### Crystals that contain gallium: volume per atom, formation energy and density

Here we give the volume per atom, formation energy and density of 10 crystals that contain gallium. The values come from PBEsol calculations in the unnamed plane-wave code. Unlike the other columns, the mean atomic mass follows directly from the formula.

```
crystal	structure	mean atomic mass (u)	volume per atom (Å³)	formation energy (eV/atom)	density (g/cm³)
LiAlGa	P6_3/mmc	34.5	16.629	-0.157	3.4
Al4Ga3P7	R3m	38.1	20.323	-0.503	3.1
YAlGa6N8	C2/m	40.4	9.997	-0.445	6.7
Y2AlGaN4	R3m	41.3	11.587	-1.107	5.9
Ca2GaOsO6	Fm-3m	43.6	11.429	-2.019	6.3
Ga2Ge	I4/mcm	70.7	18.855	0.116	6.2
Ga5SbAs4	Cm	77.0	23.753	-0.262	5.4
AlGa2In3Sb6	P3m1	103.5	31.673	-0.074	5.4
GaIn7Sb7P	Cm	109.8	32.499	-0.078	5.6
GaPt	P2_13	132.4	14.729	-0.664	14.9
```

- The formation energy ranges from -2.019 eV/atom for Ca2GaOsO6 to 0.116 eV/atom for Ga2Ge.
- As a rule, the volume per atom is larger where the formation energy is higher. The rule does not always hold.
- Al4Ga3P7 and LiAlGa are a counterexample. With -0.157 eV/atom against -0.503 eV/atom, LiAlGa has the higher formation energy. But its volume per atom is smaller: 16.629 Å³, against 20.323 Å³ for Al4Ga3P7.
- A further case does not fit either. For YAlGa6N8 the formation energy is -0.445 eV/atom, and for Y2AlGaN4 it is -1.107 eV/atom. The formation energy of YAlGa6N8 is therefore higher. Its volume per atom, however, is smaller: 9.997 Å³ for YAlGa6N8 and 11.587 Å³ for Y2AlGaN4.
- The formation energy averages -0.138 eV/atom over the 3 crystals that contain antimony. Over the other crystals it averages -0.683 eV/atom.